## Crystals of space group P4/nmm that contain silicon compared by density and volume per atom

Calculations with PET-MAD-S 1.6 in UPET supplied the density and volume per atom for the 9 crystals of space group P4/nmm that contain silicon listed here. No calculation was needed for the mean atomic mass, which is fixed by the composition of each crystal.

```
crystal  mean atomic mass (u)  density (g/cm³)  volume per atom (Å³)
WSiAs                   95.62            10.39                  15.3
YPt2Si2                107.05            10.37                  17.1
HfSiS                   79.55             7.98                  16.6
LaRuSi                  89.36             6.89                  21.5
ZrVSi                   56.75             5.76                  16.4
ZrSiO                   45.10             5.64                  13.3
CoNiSi4                 38.33             5.03                  12.6
ZrSiS                   50.46             4.90                  17.1
SrSiN2                  35.93             4.75                  12.6
```

There is a general tendency for the mean atomic mass to be higher where the volume per atom is larger. The tendency does not hold everywhere. For ZrSiS, the volume per atom is 17.1 Å³, above the 15.3 Å³ of WSiAs, but the mean atomic mass of ZrSiS, 50.46 u, is lower than that of WSiAs, 95.62 u.